Calculated c-axis lattice thermal conductivity at 300 K, Poisson's ratio and longitudinal speed of sound for crystals of space group I-4m2

Calculated values of c-axis lattice thermal conductivity at 300 K, Poisson's ratio and longitudinal speed of sound are given for 18 crystals of space group I-4m2. The calculations used PBEsol in the unnamed code.

```
crystal      c-axis lattice thermal conductivity at 300 K (W/(m K))  Poisson's ratio  longitudinal speed of sound (km/s)
Ga3In2N5                                                      46.86             0.29                                 6.4
AlGa4P5                                                       32.83             0.25                                 6.4
AlGa2In2P5                                                    21.34             0.27                                 5.7
AlGa4Sb5                                                      19.51             0.25                                 4.2
GaIn2As2P                                                     18.19             0.28                                 4.5
Zn3Be2SeS4                                                    16.87             0.28                                 5.9
MgZn4S5                                                       12.40             0.32                                 5.5
Ga5In3Sb8                                                     10.78             0.28                                 3.8
AlGa2In2As5                                                   10.64             0.27                                 4.6
AlGa2In2Sb5                                                    7.77             0.27                                 3.9
MgZn4Te5                                                       7.55             0.31                                 3.7
Ga3In2Sb5                                                      7.51             0.27                                 3.8
Mg2Zn3SeS4                                                     6.69             0.34                                 5.3
Mg2Zn2CdS5                                                     6.21             0.34                                 5.3
GaIn2SbAs2                                                     5.95             0.29                                 4.0
Mg2Zn2CdTe5                                                    3.64             0.33                                 3.6
GaIn2Bi3                                                       2.58             0.32                                 2.8
MgHg4S5                                                        1.00             0.38                                 3.5
```

The c-axis lattice thermal conductivity at 300 K of Ga3In2N5 is the highest in the table, at 46.86 W/(m K), and that of MgHg4S5 the lowest, at 1.00 W/(m K). The longitudinal speed of sound and the c-axis lattice thermal conductivity at 300 K broadly move together: crystals with a higher longitudinal speed of sound generally have a higher c-axis lattice thermal conductivity at 300 K. Compare Mg2Zn2CdS5 with Ga5In3Sb8: the longitudinal speed of sound is 5.3 km/s against 3.8 km/s, so higher for Mg2Zn2CdS5, while the c-axis lattice thermal conductivity at 300 K of Mg2Zn2CdS5 is lower, 6.21 W/(m K) against 10.78 W/(m K). GaIn2SbAs2 and MgZn4Te5 also run against the tendency. The longitudinal speed of sound of GaIn2SbAs2 is higher (4.0 km/s versus 3.7 km/s), but its c-axis lattice thermal conductivity at 300 K is lower than that of MgZn4Te5 (5.95 W/(m K) versus 7.55 W/(m K)). With one element replaced by the next one down its group each time, the c-axis lattice thermal conductivity at 300 K falls throughout: AlGa2In2P5 21.34 W/(m K), AlGa2In2As5 10.64 W/(m K), AlGa2In2Sb5 7.77 W/(m K). The mean c-axis lattice thermal conductivity at 300 K is 24.12 W/(m K) over the 3 crystals that contain phosphorus and 11.06 W/(m K) over the remainder.